The table below lists the calculated maximum shift of a host atom and density of states near the Fermi level of 6 point defects in crystals that contain ruthenium. All values were obtained with LDA in Quantum ESPRESSO.

```
crystal     crystal structure                                      defect  max. shift of a host atom (Å)  DOS within 0.4 eV of the Fermi level (states/eV per atom)
IrRu                  WC type                Ru vacancy, cell of 35 atoms                           0.04                                                        0.9
Al4Ni2AgRu             P4/mmm         Ni-on-Ag antisite, cell of 32 atoms                           0.11                                                        0.4
LaRu2             cubic Laves                La vacancy, cell of 23 atoms                           0.22                                                        1.5
Al2Cu3Ru3                R-3m         Ru-on-Al antisite, cell of 32 atoms                           0.19                                                        0.7
TiIrRu2O8                Cmm2  Ru vacancy (site 1 of 2), cell of 23 atoms                           0.20                                                        0.6
Ru                        fcc                Ru vacancy, cell of 26 atoms                           0.03                                                        1.0
```

The highest density of states near the Fermi level in the table belongs to the La vacancy in LaRu2 (1.5 states/eV per atom), the lowest to the Ni-on-Ag antisite in Al4Ni2AgRu (0.4 states/eV per atom). Knowing the density of states near the Fermi level of one of these crystals says little about its maximum shift of a host atom.